# Surface energy and mean nearest-neighbour distance of films with (110) faces from calculation

The following table reports calculated surface energy and mean nearest-neighbour distance for 12 films with (110) faces, obtained with CHGNet 0.3.0 in the chgnet package.

```
crystal	crystal structure	film	surface energy (J/m²)	mean nearest-neighbour distance (Å)
Mo(110)	bcc	8.9 Å	1.930	2.66
ZrO2(110)	I4_1/amd	4.3 Å	1.442	1.99
FeNi(110)	P4/mmm	7.1 Å	1.374	2.47
Cu(110)	fcc	5.0 Å	1.163	2.49
FeRu(110)	CsCl type	10.5 Å	1.101	2.49
WP2(110)	C2/m	11.6 Å	0.598	2.36
ScS(110)	rock salt	9.1 Å	0.432	2.55
AlAs(110)	zinc blende	10.0 Å	0.422	2.44
GaP(110)	zinc blende	7.8 Å	0.402	2.34
GaCuSe2(110)	I-42d	8.0 Å	0.232	2.38
InP(110)	zinc blende	10.5 Å	0.203	2.53
PbSe(110)	rock salt	11.0 Å	0.174	2.99
```

We find no evident connection between the surface energy and the mean nearest-neighbour distance for this set of crystals. The largest mean nearest-neighbour distance in the table belongs to PbSe(110) (2.99 Å) and the smallest mean nearest-neighbour distance to ZrO2(110) (1.99 Å).